Here are 8 crystals of space group R3m, with their formation energy, density and volume per atom as calculated with r2SCAN using VASP. The mean atomic mass is not a result of the calculations. It follows directly from the chemical formula.

| crystal | formation energy (eV/atom) | density (g/cm³) | volume per atom (Å³) | mean atomic mass (u) |
|---|---|---|---|---|
| SrTiO3 | -3.4968 | 5.08 | 12.0 | 36.70 |
| Ga7Sb2As5 | -0.3605 | 5.36 | 24.5 | 79.01 |
| Al4InSb5 | -0.2412 | 4.51 | 30.6 | 83.15 |
| GaIn3Sb4 | -0.2246 | 5.56 | 33.7 | 112.65 |
| HgSnCO | 0.0473 | 8.61 | 16.7 | 86.83 |
| Ti3Cu7Mo3 | 0.0673 | 8.31 | 13.5 | 67.41 |
| Si3Ge4Sn3 | 0.1154 | 4.78 | 25.4 | 73.09 |
| Si5Sn3Pb6 | 0.3232 | 6.49 | 31.8 | 124.27 |

Looking at volume per atom alone, GaIn3Sb4 leads with 33.7 Å³, and SrTiO3 trails with 12.0 Å³. By and large, the larger the volume per atom, the higher the mean atomic mass. The tendency has exceptions, among them Si3Ge4Sn3 and HgSnCO. Although the volume per atom of Si3Ge4Sn3 is larger, at 25.4 Å³ against 16.7 Å³, its mean atomic mass is lower: 73.09 u against 86.83 u.